The table below lists formation energy, density, maximum zone-centre phonon frequency without LO shift and volume per atom for 16 crystals of space group I4mm, calculated with MACE-MPA-0 in MACE.

| crystal | formation energy (eV/atom) | density (g/cm³) | max. phonon at Γ, no LO shift (cm⁻¹) | volume per atom (Å³) |
|---|---|---|---|---|
| BaCaHf2O6 | -3.48 | 7.208 | 796.27 | 14.5 |
| CaTi2PbO6 | -2.87 | 5.353 | 784.62 | 13.6 |
| RbScTiO4 | -2.80 | 3.730 | 886.21 | 15.4 |
| YScPdO4 | -2.59 | 5.704 | 692.68 | 12.7 |
| HfSnPb2O6 | -2.13 | 9.324 | 738.17 | 14.4 |
| LaBiTeO2 | -2.08 | 7.802 | 376.53 | 21.6 |
| SrSn2PbO6 | -1.93 | 7.390 | 706.58 | 14.1 |
| Zr2HfCN2 | -1.55 | 9.070 | 511.98 | 12.2 |
| BaCuSnO4 | -1.53 | 6.487 | 564.71 | 14.0 |
| NaLi2CuO2 | -1.46 | 3.025 | 625.39 | 12.1 |
| Ca3Zr2Te3S4 | -1.30 | 3.799 | 401.54 | 29.6 |
| Hf2Ta3Nb2C7 | -0.75 | 11.959 | 633.20 | 11.6 |
| PdPt3Si4 | -0.59 | 11.638 | 362.55 | 14.3 |
| BaFe2SbP | -0.50 | 6.567 | 356.77 | 20.3 |
| HfGaNi2As | -0.48 | 9.948 | 277.15 | 14.7 |
| AlCoAg | -0.08 | 7.633 | 268.87 | 14.1 |

The highest maximum zone-centre phonon frequency without LO shift in the table belongs to RbScTiO4 (886.21 cm⁻¹), the lowest to AlCoAg (268.87 cm⁻¹). Sorting by formation energy roughly reverses the order by maximum zone-centre phonon frequency without LO shift, with a higher formation energy usually meaning a lower maximum zone-centre phonon frequency without LO shift. The tendency breaks for Hf2Ta3Nb2C7 and LaBiTeO2. Although the formation energy of Hf2Ta3Nb2C7 (-0.75 eV/atom) is higher than that of LaBiTeO2 (-2.08 eV/atom), the maximum zone-centre phonon frequency without LO shift of Hf2Ta3Nb2C7 (633.20 cm⁻¹) is higher than that of LaBiTeO2 (376.53 cm⁻¹). 9 of the crystals contain oxygen. Their mean maximum zone-centre phonon frequency without LO shift is 685.68 cm⁻¹, compared with 401.72 cm⁻¹ for the rest.